The table below lists 10 crystals that contain niobium with their elastic constant C13, volume per atom and Debye temperature, all of them calculated with SevenNet-0 in SevenNet. Whether all of these crystals can be made is not something this kind of calculation shows, and some of them exist only on paper.

```
crystal	structure	C13 (GPa)	volume per atom (Å³)	elastic Debye temperature (K)
HfNbN2	P-3m1	226.28	11.348	456.7
TiTaNbC3	P-3m1	212.61	10.970	571.0
Nb2Mn	P-3m1	137.72	16.192	243.6
TaNbAg2O6	R-3	132.31	12.569	378.7
Nb7Cu6	R-3m	131.00	15.165	295.1
TiNbN2	P4/mmm	129.58	10.376	579.9
BaSrNb2O6	P4/mmm	101.59	14.006	470.4
Na2TaNbO6	P4/mmm	77.76	12.757	601.1
Ca2NbSnO6	P4/mmm	72.74	13.503	491.8
Nb2Se5	I4/mmm	37.65	40.893	204.2
```

Of all the crystals here, the Debye temperature is highest for Na2TaNbO6 (601.1 K) and lowest for Nb2Se5 (204.2 K). Looking across the table, a higher Debye temperature tends to come with a smaller volume per atom. Compare BaSrNb2O6 with TaNbAg2O6. The Debye temperature is higher for BaSrNb2O6 (470.4 K against 378.7 K), but the volume per atom of BaSrNb2O6 is larger (14.006 Å³ against 12.569 Å³). Of the crystals here, 3 contain tantalum. Their mean Debye temperature is 516.9 K, against 391.7 K for the others.